### Calculated shear modulus and bulk modulus for crystals of three elements

We calculated the shear modulus and bulk modulus of 12 crystals of three elements with PET-OMAD-S in UPET. The table gives the values. The mean atomic mass was derived from the formula of each crystal rather than calculated.

\begin{tabular}{lrrrr}
\hline
crystal & structure & shear modulus (GPa) & bulk modulus (GPa) & mean atomic mass (u) \\
\hline
K2LiSb & Cmcm & 8.3 & 14.87 & 51.72 \\
Na2PtS2 & Immm & 11.0 & 41.43 & 61.04 \\
MgSnAs2 & P3m1 & 16.6 & 44.56 & 73.21 \\
NaHF2 & I4/mcm & 19.1 & 37.25 & 15.50 \\
MgPb3S4 & R-3m & 26.2 & 58.15 & 96.77 \\
YTaO4 & I4\_1/amd & 41.6 & 134.30 & 55.64 \\
ScBN2 & Pna2\_1 & 69.9 & 200.49 & 20.95 \\
HfMoAs4 & Cm & 76.3 & 123.46 & 95.69 \\
Ga2RhRu & Heusler & 94.1 & 202.41 & 85.86 \\
HfTiSi4 & Amm2 & 94.2 & 132.82 & 56.45 \\
Ta3SiC2 & P6\_3/mmc & 108.9 & 236.61 & 99.16 \\
W3Si5Ge & Fmm2 & 163.9 & 210.33 & 84.95 \\
\hline
\end{tabular}

Across the table, the shear modulus was generally higher for crystals whose bulk modulus was higher. The tendency did not hold for YTaO4 and HfMoAs4. Although the bulk modulus of YTaO4 was higher (134.30 GPa, compared with 123.46 GPa), its shear modulus came out lower (41.6 GPa, compared with 76.3 GPa). The 3 crystals that contain silicon had a mean shear modulus of 122.3 GPa, against 40.3 GPa for the remaining crystals.